### Density and volume per atom of crystals that contain carbon

For 9 crystals that contain carbon we have calculated the density and volume per atom with r2SCAN, using VASP 6.6.1, and the results are collected in the following table.

| crystal | structure | density (g/cm³) | volume per atom (Å³) |
|---|---|---|---|
| TaCr2CN2 | P3m1 | 9.8 | 9.16 |
| HfTi2CN2 | Imm2 | 8.3 | 10.51 |
| HfMo2CN2 | P3m1 | 10.6 | 10.76 |
| Ta5W2C7 | R-3m | 14.7 | 10.94 |
| Nb3MoCN2 | I4mm | 8.3 | 11.88 |
| Si5Ge2C3 | Cm | 3.9 | 13.86 |
| Si3Ge2SnC2 | Amm2 | 4.7 | 16.39 |
| Ge11C | Cm | 5.4 | 20.82 |
| Cd4CBr4 | I4/mmm | 6.6 | 21.94 |

On the whole, crystals with a larger volume per atom tend to have a lower density, although the trend is not without exceptions. The tendency does not hold for Cd4CBr4 and Si5Ge2C3. With a larger volume per atom (21.94 Å³ against 13.86 Å³), Cd4CBr4 still has a higher density (6.6 g/cm³ against 3.9 g/cm³). The higher density of Cd4CBr4 compared with Si5Ge2C3 comes entirely from its heavier atoms, with a mean atomic mass of 86.8 u against 32.2 u. This more than makes up for the larger volume per atom of Cd4CBr4, as density is mean atomic mass over volume per atom. Of the crystals in the table, Cd4CBr4 has the largest volume per atom, 21.94 Å³, and TaCr2CN2 the smallest, 9.16 Å³.